Table of density, mean nearest-neighbour distance, bulk modulus and longitudinal speed of sound for crystals of space group Immm

Listed here are 14 crystals of space group Immm together with their density, mean nearest-neighbour distance, bulk modulus and longitudinal speed of sound, as calculated in UPET 0.3.1 at the PET-OMat-S level.

| crystal | density (g/cm³) | mean nearest-neighbour distance (Å) | bulk modulus (GPa) | longitudinal speed of sound (km/s) |
|---|---|---|---|---|
| ZrNbB4 | 6.43 | 2.0369 | 249.8 | 9.180 |
| V3CN2 | 6.01 | 2.0325 | 293.6 | 8.977 |
| HfTaB4 | 11.68 | 2.0219 | 268.2 | 6.997 |
| Mg6SiGe2 | 2.70 | 2.7610 | 57.1 | 6.437 |
| AlMo3 | 8.41 | 2.6650 | 203.7 | 6.162 |
| VNi2 | 8.16 | 2.5144 | 198.8 | 6.124 |
| Hf3C2N | 12.95 | 2.2975 | 247.0 | 6.120 |
| Al3CoNiRh | 6.69 | 2.4983 | 170.1 | 5.982 |
| Hf4NbN5 | 12.63 | 2.2378 | 260.7 | 5.812 |
| Al3CoPtRh | 9.08 | 2.5429 | 180.7 | 5.483 |
| CoPd2Si6 | 5.44 | 2.3667 | 134.6 | 5.409 |
| TiVGe2 | 6.59 | 2.5746 | 128.4 | 5.255 |
| AgW3 | 16.61 | 2.6978 | 230.9 | 4.456 |
| La5As4P | 5.81 | 3.0698 | 64.1 | 4.417 |

Crystals with a higher bulk modulus generally have a smaller mean nearest-neighbour distance, though not without exception. AgW3 does not follow this pattern: its bulk modulus is higher than that of CoPd2Si6 (230.9 GPa against 134.6 GPa), yet its mean nearest-neighbour distance is larger (2.6978 Å against 2.3667 Å).

Crystals that contain nitrogen, of which there are 3, have a mean bulk modulus of 267.1 GPa. The rest average 171.5 GPa. The bulk modulus ranges from 57.1 GPa for Mg6SiGe2 to 293.6 GPa for V3CN2.